The following values are calculated, not measured: Grüneisen parameter, transverse speed of sound and linear thermal expansion coefficient at 300 K for 11 crystals that contain sodium, obtained with PBEsol in VASP 6.6.1.

| crystal | structure | Grüneisen parameter at 300 K | transverse speed of sound (km/s) | linear thermal expansion at 300 K (×10⁻⁶/K) |
|---|---|---|---|---|
| NaO | Immm | 1.49 | 3.2 | 27.78 |
| NaLiN2O6 | R-3 | 1.60 | 2.9 | 38.66 |
| NaLiSe | P4/nmm | 1.42 | 2.6 | 28.69 |
| Na4Mg3ZnAs4 | I-42m | 1.38 | 2.6 | 22.41 |
| Na4MgZn3As4 | I-42m | 1.40 | 2.4 | 22.16 |
| Cs2NaScF6 | Fm-3m | 1.65 | 2.2 | 30.47 |
| K5Na3S4 | P-43m | 1.51 | 2.1 | 29.97 |
| NaLi3Te2 | Pn-3m | 1.28 | 2.0 | 26.08 |
| NaSnAs | P6_3mc | 1.09 | 2.0 | 18.89 |
| KNaSe | half-Heusler | 1.48 | 1.8 | 30.38 |
| Na2CdPb | F-43m | 1.79 | 1.5 | 35.06 |

NaSnAs shows the smallest Grüneisen parameter (1.09), and Na2CdPb the largest (1.79). As a rule, though not without exceptions, a larger linear thermal expansion coefficient at 300 K goes together with a larger Grüneisen parameter in this table. This does not hold for NaLi3Te2 and Na4MgZn3As4. Although the linear thermal expansion coefficient at 300 K of NaLi3Te2 is larger (26.08 ×10⁻⁶/K compared with 22.16 ×10⁻⁶/K), its Grüneisen parameter is smaller (1.28 compared with 1.40). A mean Grüneisen parameter of 1.29 is found for the 3 crystals that contain arsenic, compared with 1.53 for the remainder.